The values in the table are not measured but calculated: mean nearest-neighbour distance and in-plane Young's modulus for 13 single layers, obtained with PET-OMAD-S+D3(BJ) in UPET.

```
crystal     mean nearest-neighbour distance (Å)  in-plane Young's modulus (N/m)
SnO2                                      2.099                          121.27
AlP                                       2.261                           55.90
PtS2                                      2.367                           64.03
ZnSiBr6                                   2.424                           26.59
Ga2TeS                                    2.449                           59.61
Ga6Te3SeS2                                2.456                           62.76
Ga2TeSe                                   2.480                           62.68
PtSe2                                     2.488                           49.83
WSe2                                      2.515                          123.61
W3TeSe5                                   2.536                          115.61
W3Te5Se                                   2.626                           96.21
SnSe2                                     2.698                           57.96
WTe2                                      2.710                          101.93
```

The highest in-plane Young's modulus in the table is that of WSe2, at 123.61 N/m. At the other end stands ZnSiBr6, with 26.59 N/m. The mean nearest-neighbour distance does not follow the in-plane Young's modulus in any clear way for these crystals. Of the crystals in the table, 4 contain tungsten. Their mean in-plane Young's modulus is 109.34 N/m, compared with 62.29 N/m for all the others.